For this exercise we computed the quasiparticle mass enhancement, maximum instantaneous d-shell moment and maximum lasting d-shell moment of 12 crystals of space group I4/mmm that contain silicon with PBEsol+DMFT, using w2dynamics, and collected the results in the following table. Before these calculations, all structures were relaxed with a different method, r2SCAN. DMFT describes the paramagnet at 600 K.

```
crystal   mass enhancement  max. instantaneous moment of a d shell (μB)  max. lasting moment of a d shell (μB)
HfNi2Si2             1.135                                        0.963                                   0.05
ZrNi2Si2             1.143                                        0.966                                   0.06
TaCo2Si2             1.216                                        1.335                                   0.10
HfCo2Si2             1.234                                        1.347                                   0.13
ZrCo2Si2             1.233                                        1.353                                   0.12
HfRu2Si2             1.062                                        1.411                                   0.00
ZrRu2Si2             1.069                                        1.417                                   0.02
TiCo2Si2             1.261                                        1.625                                   0.16
TiSi2                1.120                                        1.636                                   0.16
MoSi2                1.053                                        1.664                                   0.00
NbSi2                1.062                                        1.719                                   0.09
VCo2Si2              1.620                                        2.085                                   0.74
```

There is a general tendency in the table for the quasiparticle mass enhancement to increase as the maximum lasting d-shell moment increases. Not every pair follows the trend. Compare TiSi2 and TaCo2Si2: the maximum lasting d-shell moment is 0.16 μB for TiSi2 and 0.10 μB for TaCo2Si2, while the quasiparticle mass enhancement is 1.120 and 1.216, so here the quasiparticle mass enhancement is smaller for the crystal whose maximum lasting d-shell moment is larger.